## Table of gap between filled and empty levels, defect formation energy and outward shift of the neighbours for point defects in crystals that contain selenium

This table holds the gap between filled and empty levels, defect formation energy and outward shift of the neighbours of 10 point defects in crystals that contain selenium. The numbers come from PBE+D3(BJ) calculations run in VASP 6.6.1.

```
crystal	crystal structure	defect	gap between filled and empty levels (eV)	defect formation energy (eV)	mean outward shift of neighbours (Å)
Al2SeS	P-6m2	S vacancy, cell of 31 atoms	0.74	3.940	-0.17
Sb2Te2Se	Cm	Se vacancy (site 2 of 3), cell of 29 atoms	0.17	1.582	-0.12
WSe2	P6_3/mmc	Se vacancy, −3% biaxial strain in the (0001) plane, cell of 23 atoms	0.63	2.665	-0.08
W2Mo2TeSe7	Pm	Se vacancy (site 7 of 7), cell of 23 atoms	0.18	3.279	-0.04
WMoTeSe3	P3m1	Se-on-Te antisite, cell of 24 atoms	0.69	-0.756	-0.03
SnSeS	P3m1	Se vacancy (site 2 of 3), cell of 35 atoms	0.34	1.381	0.01
Sn4Se3S5	Cm	S vacancy (site 5 of 5), cell of 23 atoms	0.42	1.702	0.02
Mo4Se3S5	P3m1	S-on-Mo antisite (site 4 of 4), cell of 36 atoms	0.00	5.597	0.07
MoTeSe	P-6m2	Se-on-Mo antisite (next to 6 Se), cell of 24 atoms	0.00	4.327	0.10
HfSe2	CdI2 type	Se vacancy, −1.5% biaxial strain in the (0001) plane, cell of 26 atoms	0.00	1.438	0.28
```

The outward shift of the neighbours spans from -0.17 Å for the S vacancy in Al2SeS to 0.28 Å for the Se vacancy in HfSe2. As a rule, a larger outward shift of the neighbours comes with a smaller gap between filled and empty levels. There may be exceptions. Take the Se-on-Te antisite in WMoTeSe3 and the Se vacancy in Sb2Te2Se. The outward shift of the neighbours of the Se-on-Te antisite in WMoTeSe3 is larger (-0.03 Å vs. -0.12 Å), but its gap between filled and empty levels is larger (0.69 eV vs. 0.17 eV). This goes against the trend.

We treat neutral defects only. The energies assume exchange of atoms with the pure elements.